For 11 crystals of space group P4mm, the band gaps were computed with GPAW 26.7.0 using HSE06@PBE. The values are collected in the table below. Geometries were taken from an earlier relaxation with r2SCAN+rVV10. Unlike the other columns, the mean atomic mass requires no calculation, since it is fixed by the formula.

```
crystal    band gap (eV)  mean atomic mass (u)
Pb2SeS              0.47                131.36
MgSn5S6             0.57                 67.52
GeSnS2              0.64                 63.86
MgSn5O6             0.90                 59.49
ZnSn3O4             1.58                 60.69
MgZnSn2O4           1.93                 48.89
ZnPbO2              1.96                 76.14
MgSnO2              2.32                 43.75
GeSnPb2F8           4.37                 63.14
Ba2GeSnF8           4.47                 51.50
Sr2GeSnF8           4.61                 43.21
```

At the upper end of the band gap values stands Sr2GeSnF8 with 4.61 eV. The lower end is held by Pb2SeS, with 0.47 eV. Where the mean atomic mass is higher, the band gap is usually smaller. A comparison of ZnPbO2 with MgSn5O6 runs the other way. With 76.14 u against 59.49 u, the mean atomic mass of ZnPbO2 is higher, while its band gap, 1.96 eV against 0.90 eV, is larger. Averaged over the 3 crystals that contain fluorine, the band gap is 4.48 eV, whereas the others average 1.30 eV. The crystals MgSnO2 and Sr2GeSnF8 have nearly the same mean atomic mass (43.75 u and 43.21 u), yet they differ clearly in band gap, with 2.32 eV and 4.61 eV.